# Band gap and ionisation energy across a set of films that contain zinc

The table below collects the band gap and ionisation energy of 7 films that contain zinc, all of them calculated with r2SCAN+rVV10 in VASP. All structures had first been relaxed with PBE, and the present calculations were carried out on these relaxed structures.

```
crystal,crystal structure,film,band gap (eV),ionisation energy (eV)
CaZn2As2(10-11),P-3m1,12.9 Å,1.1,4.9
ZnSnAs2(11-20),P3m1,8.4 Å,0.7,5.2
Zn4TeSe2S(11-20),P3m1,6.1 Å,2.5,6.0
MgZnO2(11-20),P3m1,9.9 Å,2.5,6.0
ZnAlInS4(11-20),R3m,9.9 Å,1.7,6.0
MgZnTe2(11-20),P3m1,4.5 Å,3.2,6.1
Zn4SeS3(010),Cm,3.9 Å,3.1,6.3
```

Among these crystals the band gap is largest for MgZnTe2(11-20), at 3.2 eV, and smallest for ZnSnAs2(11-20), at 0.7 eV. A tendency can be seen between the two properties, in that a larger band gap usually comes with a higher ionisation energy. Compare CaZn2As2(10-11) and ZnSnAs2(11-20). Although the band gap of CaZn2As2(10-11) is larger (1.1 eV against 0.7 eV), its ionisation energy (4.9 eV) is lower than the 5.2 eV of ZnSnAs2(11-20).